In this experiment 12 crystals of space group P2_1/c were calculated with r2SCAN in GPAW 26.7.0, and their minimum direct gap and formation energy are set out below. Mean atomic masses were obtained from the formulae rather than computed.

| crystal | minimum direct gap (eV) | mean atomic mass (u) | formation energy (eV/atom) |
|---|---|---|---|
| Na3ScF6 | 7.9 | 22.8 | -3.51 |
| NaHSO4 | 6.6 | 17.2 | -1.59 |
| Na3LuF6 | 6.4 | 35.8 | -3.50 |
| HfO2 | 4.7 | 70.2 | -3.80 |
| HfGeO4 | 3.3 | 52.5 | -2.71 |
| TaNO | 2.6 | 70.3 | -2.17 |
| BaSnS2 | 2.1 | 80.0 | -1.51 |
| RbBSe3 | 2.0 | 66.6 | -0.67 |
| TiGeO4 | 1.9 | 30.7 | -2.52 |
| K2SnI6 | 1.2 | 106.5 | -1.16 |
| NaSb | 0.9 | 72.4 | -0.45 |
| SrVN2 | 0.5 | 41.6 | -1.26 |

The formation energy and the minimum direct gap broadly run against each other: crystals whose formation energy is higher mostly have a smaller minimum direct gap. A departure from this is found for NaHSO4 and HfGeO4. Although the formation energy of NaHSO4 is higher (-1.59 eV/atom versus -2.71 eV/atom), its minimum direct gap is larger (6.6 eV versus 3.3 eV). The minimum direct gap ranges from 0.5 eV for SrVN2 to 7.9 eV for Na3ScF6.